Point defects in crystals that contain zirconium: gap between filled and empty levels and maximum atomic spin moment

For 8 point defects in crystals that contain zirconium we compute the gap between filled and empty levels and maximum atomic spin moment with r2SCAN, using the unnamed code, and collect the results in the table below. The crystal structures used here come from an earlier relaxation with PBEsol.

| crystal | crystal structure | defect | gap between filled and empty levels (eV) | max. spin moment of an atom (μB) |
|---|---|---|---|---|
| Zr3GeO8 | I-42m | Nb-doped, cell of 24 atoms | 1.145 | 0.53 |
| K2ZrSb2S6 | P-3 | Sb vacancy, cell of 32 atoms | 0.000 | 0.04 |
| ZrHfTi2O8 | C222 | Ti vacancy, cell of 35 atoms | 1.333 | 0.56 |
| ZrHfGe2O8 | I-4 | Al-doped, cell of 24 atoms | 0.000 | 0.12 |
| ZrHf2Si3N8 | P1 | N vacancy (site 8 of 8), cell of 27 atoms | 0.331 | 0.10 |
| ZrHf3O8 | Pmm2 | Bi-doped, cell of 24 atoms | 0.260 | 0.14 |
| Ba2ZrSnO6 | P4/mmm | N-doped, cell of 40 atoms | 1.173 | 0.64 |
| ZrHfO4 | I-4m2 | Sc-doped, cell of 30 atoms | 0.000 | 0.11 |

The table shows a general tendency for the gap between filled and empty levels to rise as the maximum atomic spin moment rises. Compare Al-doped ZrHfGe2O8 with the N vacancy in ZrHf2Si3N8. The maximum atomic spin moment of Al-doped ZrHfGe2O8 is larger (0.12 μB against 0.10 μB), while its gap between filled and empty levels is smaller (0.000 eV against 0.331 eV).